### A table of bulk modulus, elastic constant C13, maximum zone-centre phonon frequency without LO shift and Young's modulus for crystals of two elements

The table lists the bulk modulus, elastic constant C13, maximum zone-centre phonon frequency without LO shift and Young's modulus of 11 crystals of two elements, which I calculated with LDA in SIESTA 5.4.2.

```
crystal,bulk modulus (GPa),C13 (GPa),"max. phonon at Γ, no LO shift (cm⁻¹)",Young's modulus (GPa)
IrO2 (rutile),330.54,241.37,790.6,291.7
WO2 (rutile),336.07,186.96,775.9,413.2
SnO2 (P4_2/mnm),189.35,145.59,753.8,199.0
NbN (WC type),353.63,158.32,563.2,578.0
SiGe (P-3m1),82.15,30.82,491.4,135.8
SrSi2 (R-3m),63.60,31.83,442.3,100.8
NbP (I4_1md),211.06,135.02,399.4,286.6
SiSn (P-3m1),57.97,37.50,393.9,57.6
ZnS (P6_3mc),85.27,52.91,370.4,92.8
GaAs (wurtzite),73.40,30.72,273.8,110.7
NaGe2 (CdI2 type),36.89,19.47,255.4,46.8
```

Of all entries, NbN shows the highest bulk modulus, at 353.63 GPa, while the lowest bulk modulus belongs to NaGe2, at 36.89 GPa. The Young's modulus and the bulk modulus tend to go together: a higher Young's modulus mostly comes with a higher bulk modulus. This does not hold for GaAs and ZnS. With 110.7 GPa against 92.8 GPa, GaAs has the higher Young's modulus, yet its bulk modulus is lower: 73.40 GPa against 85.27 GPa. Taking the 3 crystals that contain oxygen separately, I get a mean bulk modulus of 285.32 GPa. The other crystals average 120.50 GPa.